Computed values for sheets that contain zirconium: ionisation energy and band gap

This table covers 17 sheets that contain zirconium. For each, the ionisation energy and band gap were computed with r2SCAN+rVV10. VASP 6.6.1 was used. Before these calculations, the structures had been relaxed with r2SCAN+D3(BJ).

```json
[
  {"crystal": "Zr3Se2S4", "form": "single layer", "ionisation energy (eV)": 6.5, "band gap (eV)": 1.25},
  {"crystal": "ZrHf2Se6", "form": "2 layers", "ionisation energy (eV)": 5.9, "band gap (eV)": 0.81},
  {"crystal": "Zr2HfTiSe8", "form": "single layer", "ionisation energy (eV)": 5.8, "band gap (eV)": 0.43},
  {"crystal": "Zr2TiSe6", "form": "2 layers", "ionisation energy (eV)": 5.7, "band gap (eV)": 0.31},
  {"crystal": "ZrHf3Se8", "form": "2 layers", "ionisation energy (eV)": 5.9, "band gap (eV)": 0.82},
  {"crystal": "ZrHf4Se10", "form": "2 layers", "ionisation energy (eV)": 5.9, "band gap (eV)": 0.82},
  {"crystal": "ZrMo2O8", "form": "single layer", "ionisation energy (eV)": 9.2, "band gap (eV)": 3.71},
  {"crystal": "ZrHf2TiS8", "form": "3 layers", "ionisation energy (eV)": 6.6, "band gap (eV)": 0.90},
  {"crystal": "ZrHf3Se3S5", "form": "2 layers", "ionisation energy (eV)": 6.2, "band gap (eV)": 0.99},
  {"crystal": "ZrIN", "form": "2 layers", "ionisation energy (eV)": 6.1, "band gap (eV)": 1.71},
  {"crystal": "ZrSnS4", "form": "2 layers", "ionisation energy (eV)": 6.9, "band gap (eV)": 0.56},
  {"crystal": "ZrSn3S8", "form": "2 layers", "ionisation energy (eV)": 7.0, "band gap (eV)": 1.08},
  {"crystal": "ZrHfSe3S", "form": "single layer", "ionisation energy (eV)": 6.1, "band gap (eV)": 0.86},
  {"crystal": "ZrHfSe4", "form": "2 layers", "ionisation energy (eV)": 5.9, "band gap (eV)": 0.79},
  {"crystal": "ZrSe3", "form": "2 layers", "ionisation energy (eV)": 5.6, "band gap (eV)": 0.66},
  {"crystal": "ZrHfS4", "form": "single layer", "ionisation energy (eV)": 6.8, "band gap (eV)": 1.54},
  {"crystal": "Zr2HfSnS8", "form": "2 layers", "ionisation energy (eV)": 6.8, "band gap (eV)": 1.24}
]
```

The ionisation energy ranges from 5.6 eV for ZrSe3 to 9.2 eV for ZrMo2O8. When the crystals are compared, a higher ionisation energy is usually matched by a larger band gap. ZrSnS4 is an exception. Its ionisation energy is higher than that of ZrIN (6.9 eV against 6.1 eV). Yet its band gap, 0.56 eV, is smaller than that of ZrIN, 1.71 eV. Of these crystals, 10 contain selenium. Their mean ionisation energy is 6.0 eV. For the others, it is 7.1 eV.